### Calculated shear modulus, minimum optical phonon frequency and maximum zone-centre phonon frequency without LO shift of crystals of four elements

This table collects the shear modulus, minimum optical phonon frequency and maximum zone-centre phonon frequency without LO shift of 11 crystals of four elements. Each value was calculated in UPET with PET-OMAD-S.

| crystal | shear modulus (GPa) | min. optical phonon at Γ (cm⁻¹) | max. phonon at Γ, no LO shift (cm⁻¹) |
|---|---|---|---|
| Mg2CdHgTe4 (P3m1) | 11.50 | 18.5 | 259.0 |
| Cd5TeSe2S2 (Imm2) | 15.58 | 30.1 | 271.6 |
| Cu2AuPdSn2 (I4mm) | 29.44 | 49.8 | 196.3 |
| TaVWN3 (Amm2) | 191.75 | 129.9 | 607.0 |
| YSc3GaN5 (Cm) | 104.38 | 89.7 | 623.0 |
| Ga3InSbP3 (Pmm2) | 32.54 | 48.6 | 342.2 |
| Ti5Mo2C3N4 (Imm2) | 155.63 | 87.8 | 687.3 |
| AlCdPS (R3m) | 29.60 | 67.1 | 420.3 |
| Hf3TiAlSi3 (Pm) | 81.94 | 101.5 | 432.6 |
| Al6Sb2AsP3 (P3m1) | 32.45 | 37.4 | 432.6 |
| ZrPt3Si3Ge (Pm) | 47.00 | 35.6 | 364.1 |

- Of all entries, Ti5Mo2C3N4 shows the highest maximum zone-centre phonon frequency without LO shift and Cu2AuPdSn2 the lowest, with values of 687.3 cm⁻¹ and 196.3 cm⁻¹.
- In general, a higher shear modulus goes with a higher maximum zone-centre phonon frequency without LO shift, although the trend is not strict.
- One counterexample is Ga3InSbP3, whose shear modulus of 32.54 GPa is higher than that of AlCdPS (29.60 GPa). Its maximum zone-centre phonon frequency without LO shift of 342.2 cm⁻¹ is nevertheless lower than the 420.3 cm⁻¹ found for AlCdPS.
- The trend also fails for ZrPt3Si3Ge relative to Al6Sb2AsP3. Although the shear modulus of ZrPt3Si3Ge, at 47.00 GPa, is higher than the 32.45 GPa of Al6Sb2AsP3, the maximum zone-centre phonon frequency without LO shift of ZrPt3Si3Ge is lower, with 364.1 cm⁻¹ compared with 432.6 cm⁻¹.
- Cu2AuPdSn2 and AlCdPS have nearly the same shear modulus, 29.44 GPa and 29.60 GPa, but clearly different values of maximum zone-centre phonon frequency without LO shift, 196.3 cm⁻¹ and 420.3 cm⁻¹.
- The 3 crystals that contain nitrogen have a mean maximum zone-centre phonon frequency without LO shift of 639.1 cm⁻¹, while the others average 339.8 cm⁻¹.

The calculations say nothing about whether these crystals can all be made. Some of them exist only on paper.